Nitrogen-doped crystals compared by maximum gap near the Fermi level and maximum atomic spin moment

We calculated the maximum gap near the Fermi level and maximum atomic spin moment of 8 nitrogen-doped crystals with PBEsol, using GPAW 26.7.0, and list them in the table.

| crystal | crystal structure | defect | max. gap near the Fermi level (eV) | max. spin moment of an atom (μB) |
|---|---|---|---|---|
| Bi2SeO2 | I4/mmm | N-doped, cell of 25 atoms | 0.7 | 0.1 |
| MgZn4O5 | Cm | N-doped, cell of 30 atoms | 0.8 | 0.1 |
| ScIn2Cu3O6 | C2/m | N-doped, cell of 36 atoms | 1.2 | 0.2 |
| SiC3 | R3m | N-doped, −0.75% biaxial strain in the (0001) plane, cell of 28 atoms | 0.4 | 0.2 |
| TiSiO4 | Cmmm | N-doped, cell of 24 atoms | 0.7 | 0.2 |
| HfSi3O8 | C2 | N-doped, cell of 24 atoms | 3.8 | 0.3 |
| SiO2 | P1 | N-doped, cell of 24 atoms | 4.0 | 0.3 |
| SiGeO4 | P2_1 | N-doped, cell of 24 atoms | 2.5 | 0.3 |

On the whole, the maximum gap near the Fermi level is larger where the maximum atomic spin moment is larger, although the rule is not strict. Not every pair fits, however. Compared with N-doped MgZn4O5, N-doped SiC3 has the larger maximum atomic spin moment, 0.2 μB against 0.1 μB, and still its maximum gap near the Fermi level of 0.4 eV is smaller than the 0.8 eV of N-doped MgZn4O5. If we separate the 5 crystals that contain silicon from the rest, their mean maximum gap near the Fermi level is 2.3 eV, compared with 0.9 eV for the rest.